**Crystals of space group R3: mean nearest-neighbour distance and band gap**

The values of mean nearest-neighbour distance and band gap in this table are calculated, not measured. They come from r2SCAN runs in VASP for 6 crystals of space group R3.

| crystal | mean nearest-neighbour distance (Å) | band gap (eV) |
|---|---|---|
| HfZn2SnO6 | 2.002 | 3.371 |
| Al3Pd4Pb | 2.564 | 0.000 |
| KLiTaNbO6 | 1.998 | 3.274 |
| Ta3MoO6 | 2.093 | 0.000 |
| Be4InAu3 | 2.429 | 0.000 |
| Pd4Bi4Te3Se | 2.748 | 0.000 |

In this table, the band gap tends to be smaller where the mean nearest-neighbour distance is larger. HfZn2SnO6 has a larger mean nearest-neighbour distance than KLiTaNbO6, at 2.002 Å against 1.998 Å. Yet its band gap is larger, at 3.371 eV against 3.274 eV. The largest mean nearest-neighbour distance here is 2.748 Å, for Pd4Bi4Te3Se. The smallest is 1.998 Å, for KLiTaNbO6.